### Fermi velocity and density of states near the Fermi level of crystals that contain niobium

Calculated values of the Fermi velocity and density of states near the Fermi level follow for 7 crystals that contain niobium. The method is WC, and the program is FLEUR MaX-R8.1. The geometries come from an earlier relaxation with r2SCAN. The column of mean atomic mass is derived from the formula and is not a result of the calculations.

```
crystal  structure  mean Fermi velocity (×10⁵ m/s)  mean atomic mass (u)  DOS within 0.2 eV of the Fermi level (states/eV per atom)
TaNbCN      P4/mmm                           8.334                    75                                                        0.4
NbW           Cmmm                           7.336                   138                                                        0.6
NbRh        P4/mmm                           6.081                    98                                                        0.8
NbCo2Mo       Cmmm                           4.090                    77                                                        1.0
TaNbCN        Pmm2                           3.642                    75                                                        0.5
ScNbCS         R3m                           3.096                    45                                                        0.3
NbVCN         Pmm2                           2.691                    42                                                        0.7
```

The Fermi velocity and the mean atomic mass tend to rise together. Compare TaNbCN (P4/mmm) with NbRh: the Fermi velocity is 8.334 ×10⁵ m/s and 6.081 ×10⁵ m/s, so TaNbCN (P4/mmm) has the higher Fermi velocity. The mean atomic mass of TaNbCN (P4/mmm) (75 u) is nevertheless lower than that of NbRh (98 u). Highest value of Fermi velocity: TaNbCN (P4/mmm), 8.334 ×10⁵ m/s. Lowest value: NbVCN, 2.691 ×10⁵ m/s.